**Formation energy, density, mean nearest-neighbour distance and density of states near the Fermi level in crystals that contain cadmium, calculated values**

The table lists 6 crystals that contain cadmium. For each crystal it gives the formation energy, density, mean nearest-neighbour distance and density of states near the Fermi level. All values were calculated with LDA in GPAW.

```
crystal    structure  formation energy (eV/atom)  density (g/cm³)  mean nearest-neighbour distance (Å)  DOS within 0.2 eV of the Fermi level (states/eV per atom)
CdNiPd2         Pmm2                     −0.0750           11.333                               2.6541                                                      0.963
Cd2AgSn        F-43m                      0.1359            9.151                               2.9852                                                      0.490
RbLuCd6         C2/m                      0.0505            7.909                               2.8886                                                      0.486
Cd3Ni     Cu3Au type                      0.0488           10.090                               2.8454                                                      0.398
SrGa2Cd2      I4/mmm                     −0.4058            6.911                               2.7348                                                      0.337
CdSnTeSe        Pmm2                     −0.3174            6.871                               2.7908                                                      0.145
```

The highest density belongs to CdNiPd2, with 11.333 g/cm³. The lowest belongs to CdSnTeSe, with 6.871 g/cm³. The density mostly grows with the density of states near the Fermi level. A few crystals may break this pattern. Compare Cd2AgSn with Cd3Ni. The density of states near the Fermi level is higher for Cd2AgSn, at 0.490 states/eV per atom against 0.398 states/eV per atom. The density of Cd2AgSn, 9.151 g/cm³, is nevertheless lower than that of Cd3Ni, 10.090 g/cm³. With LDA, calculated volumes are usually slightly too small. This makes the densities slightly too high.